Band gap, ionisation energy and mean nearest-neighbour distance calculated for films that contain gallium

The following table gives the band gap, ionisation energy and mean nearest-neighbour distance of 11 films that contain gallium, as calculated in VASP with LDA.

```
crystal           crystal structure    film  band gap (eV)  ionisation energy (eV)  mean nearest-neighbour distance (Å)
GaAlN2(11-20)                  P3m1   7.8 Å          2.178                    5.92                                 1.85
Li3AlGa2O6(100)                C2/m  12.9 Å          2.168                    5.50                                 1.92
GaBP2(11-20)                    R3m   3.5 Å          1.481                    5.84                                 1.96
La2AlGaO6(11-20)                R-3  10.8 Å          3.329                    6.56                                 1.97
Sc3Ga2N5(100)                  C2/m   3.5 Å          0.254                    5.18                                 2.00
GaP(11-20)                 wurtzite   7.6 Å          1.610                    5.70                                 2.30
AlGa2P3(11-20)                 P3m1   7.7 Å          1.128                    5.65                                 2.32
GaCuSe2(110)                  I-42d   5.9 Å          0.518                    5.50                                 2.34
GaInAsP(11-20)                  R3m   8.1 Å          1.093                    5.29                                 2.41
GaInSbAs(11-20)                P3m1   8.5 Å          0.953                    5.05                                 2.53
GaSb(110)               zinc blende   4.3 Å          0.863                    4.98                                 2.58
```

At the upper end of the band gap values is La2AlGaO6(11-20), with 3.329 eV. At the lower end is Sc3Ga2N5(100), with 0.254 eV. The band gap and the ionisation energy mostly move in the same direction. A crystal with a larger band gap usually also has a higher ionisation energy. Compare Li3AlGa2O6(100) and GaBP2(11-20): the band gap is larger for Li3AlGa2O6(100) (2.168 eV as opposed to 1.481 eV), yet the ionisation energy of Li3AlGa2O6(100) is lower, at 5.50 eV against 5.84 eV. Another exception is GaInSbAs(11-20) compared with GaCuSe2(110). The band gap of GaInSbAs(11-20) is larger, at 0.953 eV versus 0.518 eV, but its ionisation energy (5.05 eV) is lower than that of GaCuSe2(110) (5.50 eV). Of the crystals in the table, 4 contain aluminium. Their mean band gap is 2.201 eV, while the remaining crystals average 0.967 eV.